A survey of crystals of space group Immm: computed shear modulus and Debye temperature

Gathered in the table are 14 crystals of space group Immm, together with their shear modulus and Debye temperature as calculated with MACE using MACE-MPA-0. The mean atomic mass given in the table is not a calculated result but follows directly from the chemical formula.

| crystal | mean atomic mass (u) | shear modulus (GPa) | elastic Debye temperature (K) |
|---|---|---|---|
| Sr2CuS2O | 53.15 | 22 | 277.1 |
| Y3SbP2 | 75.07 | 51 | 359.3 |
| LuIn2N3 | 74.44 | 100 | 456.5 |
| ZrHf4N5 | 87.52 | 127 | 469.0 |
| Hf2TiNb2N5 | 66.07 | 100 | 475.6 |
| NbCr2N3 | 39.82 | 72 | 506.9 |
| Nb3RuO8 | 42.32 | 73 | 514.4 |
| Hf3CN2 | 95.92 | 182 | 532.6 |
| Ta3NbAl4O16 | 41.65 | 109 | 616.1 |
| Hf3Ti2C5 | 69.13 | 188 | 634.7 |
| HfSi2GeO8 | 36.27 | 140 | 734.9 |
| Li2TiO3 | 18.29 | 85 | 795.3 |
| YScB4 | 29.52 | 150 | 854.5 |
| ZrVB4 | 30.90 | 207 | 951.1 |

The highest shear modulus in the set belongs to ZrVB4 (207 GPa), and the lowest to Sr2CuS2O (22 GPa). The data suggest that the Debye temperature is generally higher in crystals whose shear modulus is higher. One pair that goes against it is ZrHf4N5 and Li2TiO3. Although ZrHf4N5 has the higher shear modulus, 127 GPa compared with 85 GPa, its Debye temperature of 469.0 K is lower than the 795.3 K of Li2TiO3. The 5 crystals that contain hafnium have a mean shear modulus of 147 GPa, compared with 97 GPa for the remainder.